# Transverse speed of sound and elastic constant C12 of crystals of space group P-43m

This table gives calculated transverse speed of sound and elastic constant C12 of 10 crystals of space group P-43m. The calculations were done with GFN1-xTB in tblite.

```
crystal,transverse speed of sound (km/s),C12 (GPa)
LiAg3Cl4,1.134,35.6
Ge5Sn3,2.092,54.7
Ge7Sn,2.410,53.8
Si5Sn3,2.524,59.1
SiGe7,2.702,53.4
Si3Ge5,3.073,55.7
Al4SbP3,3.206,58.6
Si7Sn,3.717,65.4
Ge3C5,5.056,138.8
GeC7,7.846,228.0
```

A higher elastic constant C12 tends to come with a higher transverse speed of sound. The trend does not always hold. Ge5Sn3 has a higher elastic constant C12 than SiGe7 (54.7 GPa against 53.4 GPa), yet its transverse speed of sound is lower: 2.092 km/s compared with 2.702 km/s. GeC7 and LiAg3Cl4 mark the two ends of the range in elastic constant C12, with 228.0 GPa and 35.6 GPa.